# Computed density and band gap, crystals of space group P2_1/m that contain lead

I ran r2SCAN calculations in the unnamed code for 6 crystals of space group P2_1/m that contain lead and collected their density and band gap in the table below.

| crystal | density (g/cm³) | band gap (eV) |
|---|---|---|
| PbSO3 | 6.47 | 3.7 |
| SiSn2Pb | 6.03 | 0.0 |
| PbSeO3 | 6.95 | 3.5 |
| ZnPbO2 | 7.55 | 2.3 |
| PbTiO3 | 6.59 | 3.4 |
| ZrPb2 | 11.01 | 0.0 |

I see no clear relation between density and band gap in this table.